Here we look at 8 films that contain bromine. Their band gap, ionisation energy and electron affinity were calculated in VASP with r2SCAN, and the table below shows the results. The structures entering these calculations come from an earlier relaxation with PBE.

| crystal | crystal structure | film | band gap (eV) | ionisation energy (eV) | electron affinity (eV) |
|---|---|---|---|---|---|
| SrCa2Br2F4(110) | – | 10 Å, Br at the surface | 4.68 | 7.953 | 3.275 |
| Rb2BrCl(110) | P4/mmm | 8.7 Å | 4.59 | 5.620 | 1.032 |
| K2IBr(110) | P4/mmm | 14.8 Å | 4.01 | 5.509 | 1.499 |
| Rb2SnBr6(111) | Fm-3m | 19.1 Å | 1.82 | 6.710 | 4.893 |
| Si3Br(111) | – | 10 Å, H-capped, Br at the surface | 1.14 | 5.619 | 4.483 |
| CdBiS2Br(100) | C2/m | 13.2 Å | 1.01 | 5.290 | 4.277 |
| Ge3Br(0001) | – | 10 Å, H-capped, Br at the surface | 0.20 | 5.644 | 5.441 |
| Ge4Br(0001) | – | 13 Å, H-capped, Br at the surface | 0.16 | 5.606 | 5.450 |

As for the electron affinity, the two ends of the range are marked by Ge4Br(0001) with 5.450 eV and by Rb2BrCl(110) with 1.032 eV. If you plot the band gap against the electron affinity, most points follow a falling trend, so a larger electron affinity usually means a smaller band gap. Contrary to this tendency, Rb2SnBr6(111) has a larger electron affinity than CdBiS2Br(100) (4.893 eV against 4.277 eV), while its band gap is larger (1.82 eV against 1.01 eV).